For 10 crystals that contain aluminium, volume per atom and density were calculated with HSEsol, using the unnamed plane-wave code. The results are collected below. The mean atomic mass is not a calculated result. It follows from the chemical formula.

| crystal | volume per atom (Å³) | mean atomic mass (u) | density (g/cm³) |
|---|---|---|---|
| Ta4Al3 (P6/mmm) | 16.2 | 115.0 | 11.751 |
| Hf2AlSi2 (Immm) | 16.4 | 88.0 | 8.934 |
| Al3Pt (Cu3Au type) | 14.7 | 69.0 | 7.812 |
| Nb4Al3 (P6/mmm) | 16.3 | 64.7 | 6.594 |
| Al3NiCuRu (Amm2) | 12.8 | 50.7 | 6.571 |
| HfZn3Al3 (R-3m) | 17.8 | 65.1 | 6.066 |
| Al5Pt (I4/mcm) | 16.6 | 55.0 | 5.515 |
| Ti4Al3 (P6/mmm) | 15.7 | 38.9 | 4.109 |
| Al5Pd (I4/mcm) | 16.6 | 40.2 | 4.031 |
| Al5Cu (I4/mcm) | 16.1 | 33.1 | 3.413 |

HfZn3Al3 and Al3NiCuRu mark the two ends of the range in volume per atom, with 17.8 Å³ and 12.8 Å³. Knowing the volume per atom of a crystal in this table says little about its mean atomic mass.